This table gives minimum direct gap, effective electron mass and effective hole mass for 16 crystals that contain lead. They were computed in VASP at the LAK level. Structures used here come from an earlier relaxation with PBE.

| crystal | structure | minimum direct gap (eV) | electron mass (mₑ) | hole mass (mₑ) |
|---|---|---|---|---|
| Ge3Pb2C5 | C2 | 1.36 | 0.13 | 0.27 |
| Sn3PbO8 | Cmmm | 0.72 | 0.17 | 1.58 |
| Si3Pb2C5 | P3m1 | 0.55 | 0.18 | 0.34 |
| CdPbTeSe | R3m | 1.46 | 0.19 | 0.49 |
| CsPbBr2Cl | P4/mmm | 2.48 | 0.26 | 0.23 |
| Si3Pb2C5 | C2 | 2.52 | 0.34 | 0.57 |
| Zr2HfPb3O9 | Amm2 | 3.48 | 0.36 | 0.65 |
| Si5PbC6 | P3m1 | 1.34 | 0.42 | 0.64 |
| ZnPbTeSe | R3m | 1.46 | 0.46 | 0.44 |
| SiGePbO6 | P2 | 1.96 | 0.62 | 2.94 |
| Ca2PbF6 | P-3m1 | 5.53 | 0.70 | 4.61 |
| Ca2PbBr6 | P-3m1 | 4.04 | 0.75 | 0.98 |
| Ca2PbCl6 | P-3m1 | 4.76 | 0.83 | 1.36 |
| TiSnPb2O6 | R3m | 3.23 | 1.10 | 0.90 |
| HfTiPb2O6 | R3m | 3.34 | 1.46 | 0.70 |
| Zr2TiPb3O9 | Amm2 | 3.48 | 2.40 | 0.62 |

Of all entries, Zr2TiPb3O9 has the largest effective electron mass (2.40 mₑ) and Ge3Pb2C5 the smallest (0.13 mₑ). The effective electron mass and the minimum direct gap tend to rise together: a larger effective electron mass usually goes with a larger minimum direct gap. HfTiPb2O6 departs from this pattern relative to Ca2PbF6. Its effective electron mass is larger, 1.46 mₑ against 0.70 mₑ, while its minimum direct gap is smaller, 3.34 eV against 5.53 eV. The effective electron mass follows no steady trend in the series Ca2PbF6 0.70 mₑ, Ca2PbCl6 0.83 mₑ, Ca2PbBr6 0.75 mₑ. Averaged over the 3 crystals that contain titanium, the effective electron mass is 1.65 mₑ. For the rest it is 0.42 mₑ.